This entry collects 19 crystals that contain gallium. For each one, the density and transverse speed of sound were calculated with MACE-MPA-0, and the runs were done in MACE.

| crystal | density (g/cm³) | transverse speed of sound (km/s) |
|---|---|---|
| Na2Ga2Si3GeO12 (P1) | 3.969 | 3.9 |
| AlGaInAsP2 (Cm) | 4.103 | 2.9 |
| NaLi2Ga3Se3S3 (P31m) | 4.219 | 2.2 |
| Ga4AsP3 (P-43m) | 4.304 | 3.1 |
| Sc3GaN (Pm-3m) | 4.318 | 4.6 |
| Al2Ga2Sb3As (P-4m2) | 4.651 | 2.4 |
| Ga2PN (P-4m2) | 4.757 | 2.7 |
| YAlGaN3 (Cm) | 4.836 | 3.7 |
| Sc3GaN4 (C2/m) | 4.899 | 5.0 |
| AlGa2InSbAs3 (Cm) | 4.917 | 2.3 |
| GaSb (wurtzite) | 5.350 | 2.2 |
| Ga2In2Sb3As (Amm2) | 5.353 | 2.0 |
| Ga2Cu2Te3S (Pc) | 5.451 | 2.0 |
| ScGa2InO6 (Imm2) | 5.613 | 3.6 |
| Zn3Ga2O6 (R3m) | 5.617 | 2.9 |
| GaCuSiSnO6 (R3) | 5.870 | 3.3 |
| GaIn2BiSb2 (Imm2) | 5.961 | 1.7 |
| Mn6AlGaC2 (Fm-3m) | 6.539 | 3.8 |
| ScTaAlGa (Pmm2) | 7.751 | 2.9 |

At 7.751 g/cm³, ScTaAlGa tops the table in density, while Na2Ga2Si3GeO12 sits at the bottom with 3.969 g/cm³. In this table the density and the transverse speed of sound show no clear relation to each other.

A similar density does not guarantee a similar transverse speed of sound. Compare GaCuSiSnO6 (5.870 g/cm³, 3.3 km/s) with GaIn2BiSb2 (5.961 g/cm³, 1.7 km/s). Among these crystals, 3 contain phosphorus. Their mean density is 4.388 g/cm³, while the rest have a mean density of 5.332 g/cm³.